**Point defects in crystals that contain caesium: maximum atomic spin moment and gap between filled and empty levels**

The table below lists the maximum atomic spin moment and gap between filled and empty levels of 10 point defects in crystals that contain caesium, all calculated with HSE06 in VASP. The crystal structures were relaxed with PBEsol beforehand.

```
crystal,crystal structure,defect,max. spin moment of an atom (μB),gap between filled and empty levels (eV)
CsRbIBr,P4/mmm,25% Te,0.468,1.2
CsBr,CsCl type,"Te-doped, cell of 32 atoms",0.462,1.2
Cs2Mg2I3Br3,P-6m2,"Cu-doped, cell of 30 atoms",0.454,1.5
Cs2CuAuO2,C2/m,"Zn-doped, cell of 36 atoms",0.066,0.1
Cs2Se,Pnma,"Cs vacancy (3-fold site), cell of 23 atoms",0.092,0.2
Cs2SnBr6,Fm-3m,16.7% Se,0.541,0.0
Cs2BrCl,P4/mmm,"25% S, +1.2% biaxial strain in the (001) plane",0.529,0.0
Cs2MnS2,Ibam,25% P,4.247,0.5
Cs2ReCl6,Fm-3m,"Se-doped, cell of 36 atoms",2.598,1.1
Cs2MnCl4,I4/mmm,"Fe-doped, cell of 28 atoms",4.513,3.8
```

Gap between filled and empty levels and maximum atomic spin moment show no clear connection in this set of crystals.